For 9 crystals that contain zinc, the following table gives the effective electron mass and band gap. These values come from calculations with LDA, carried out in SIESTA. Before these calculations, the crystal structures had been relaxed with a different method, namely r2SCAN.

\begin{tabular}{lrrr}
\hline
crystal & structure & electron mass (mₑ) & band gap (eV) \\
\hline
Zn5PbTe6 & P3m1 & 0.694 & 0.5 \\
ZnH8Br2N4 & C2/m & 0.567 & 4.3 \\
Ta2Zn4O9 & P-3c1 & 0.501 & 3.0 \\
Zn2SnF6 & P-62m & 0.479 & 2.8 \\
ZnAl2O4 & spinel & 0.354 & 4.2 \\
ScZn4AlO7 & P6\_3/mmc & 0.294 & 2.1 \\
Zn4AlGaO7 & P6\_3/mmc & 0.252 & 1.3 \\
ZnGeO3 & R3c & 0.236 & 1.7 \\
ZnS & P6\_3mc & 0.166 & 2.2 \\
\hline
\end{tabular}

Of all the crystals in the table, Zn5PbTe6 has the largest effective electron mass, at 0.694 mₑ, whereas ZnS has the smallest effective electron mass, at 0.166 mₑ. In this table, the effective electron mass and the band gap show no clear relation to each other.